The table lists the electron affinity and band gap of 14 films with (11-20) faces, calculated with r2SCAN in GPAW 26.7.0. The geometries used here had been relaxed with PBE.

```
crystal,crystal structure,film,electron affinity (eV),band gap (eV)
Ge(11-20),R-3,"17.5 Å, H-capped",4.18,0.2
B2PN(11-20),R3m,8.7 Å,4.45,0.6
GeTe(11-20),R3m,4.2 Å,4.10,0.6
In2SbAs(11-20),P3m1,9.1 Å,3.99,1.1
Li3P(11-20),P6_3/mmc,10.6 Å,3.01,1.3
LiGaAsI(11-20),R3m,10.4 Å,3.90,1.3
GaAlAs2(11-20),R3m,8.1 Å,4.04,1.4
GaInAsP(11-20),R3m,8.3 Å,3.84,1.6
Li4CdP2(11-20),R-3m,4.4 Å,2.32,1.6
GaAlP2(11-20),R3m,7.8 Å,4.20,1.7
AlP(11-20),wurtzite,7.8 Å,3.88,2.3
Al2GaAsP2(11-20),P3m1,3.9 Å,3.65,2.4
SiGe3(11-20),P3m1,"4.0 Å, H-capped",2.73,2.9
SiGe(11-20),wurtzite,"3.9 Å, H-capped",2.43,3.3
```

Crystals with a larger electron affinity tend to have a smaller band gap. GaAlP2(11-20) and Li3P(11-20) run against this tendency: GaAlP2(11-20) has the larger electron affinity (4.20 eV against 3.01 eV), yet its band gap is larger (1.7 eV against 1.3 eV). Ge(11-20) and GaAlP2(11-20) have nearly the same electron affinity (4.18 eV and 4.20 eV), but their band gap differs clearly: 0.2 eV against 1.7 eV.